Calculated minimum direct gaps of crystals of four elements

The table lists the minimum direct gaps of 9 crystals of four elements, calculated with PBE0@PBE in GPAW 26.7.0. Before the calculations, each crystal structure was relaxed with PBE. The column of mean atomic mass is derived from the formula alone. These results say nothing about the synthesis of the crystals, and several of them exist only as computed structures.

| crystal | structure | minimum direct gap (eV) | mean atomic mass (u) |
|---|---|---|---|
| Sr2ZrGeO6 | Fm-3m | 6.79 | 44 |
| NbAgWO6 | R3 | 4.50 | 53 |
| ZnCd2Te2S | Cm | 2.08 | 96 |
| Sr3LiSbO6 | R-3c | 5.89 | 44 |
| GaCdS2Cl | P2/m | 2.19 | 56 |
| Al2GaInP4 | P-4m2 | 3.07 | 45 |
| Sr2MgWO6 | I4/m | 5.46 | 48 |
| Cs2Au2Br3Cl3 | Fmm2 | 1.98 | 101 |
| Mg3Zn4CdO8 | Pm | 3.66 | 36 |

Sr2ZrGeO6 has the largest minimum direct gap in the table at 6.79 eV, while Cs2Au2Br3Cl3 has the smallest at 1.98 eV. A larger minimum direct gap mostly goes with a lower mean atomic mass. Compared with Al2GaInP4, NbAgWO6 has a larger minimum direct gap, 4.50 eV against 3.07 eV, and nevertheless a higher mean atomic mass, 53 u against 45 u. The 3 crystals that contain strontium have a mean minimum direct gap of 6.05 eV, the others one of 2.91 eV.